### Distance to the site's neighbours and change in volume per atom of point defects in crystals that contain platinum

Below are the distance to the site's neighbours and change in volume per atom of 12 point defects in crystals that contain platinum. The calculations used r2SCAN as implemented in VASP 6.6.1.

```
crystal,crystal structure,defect,mean distance to neighbours (Å),change in volume (%)
K2PtC2,P-3m1,16.7% B,1.41,3.251
CoNi2PtSi4,Pm,6.25% Ga,2.51,0.604
LaGa2Pt3,P6/mmm,8.33% Al,2.56,-0.121
TiPtSi,Pnma,25% As,2.64,1.800
Pt3IrSi4,Pm,8.33% Ag,2.69,0.532
BaPt5,P6/mmm,3.33% Ag,2.74,0.300
PdPtSi2,Pmn2_1,6.25% Sb,2.74,2.440
ZrTiPt2Si2,Pmn2_1,"Sn-doped, cell of 24 atoms",2.76,2.874
PtSb2,Pa-3,12.5% Pb,2.81,1.713
Ag3Pt,Cu3Au type,"Ni-doped, cell of 32 atoms",2.83,-0.755
PtSi,Pnma,"Sn-doped, cell of 32 atoms",2.84,3.136
PtWMo2,Amm2,"Ta-doped, cell of 32 atoms",2.84,0.473
```

Of all entries, K2PtC2 with 16.7% B has the largest change in volume per atom (3.251 %) and Ni-doped Ag3Pt the smallest change in volume per atom (-0.755 %). No clear trend links the change in volume per atom to the distance to the site's neighbours across these crystals.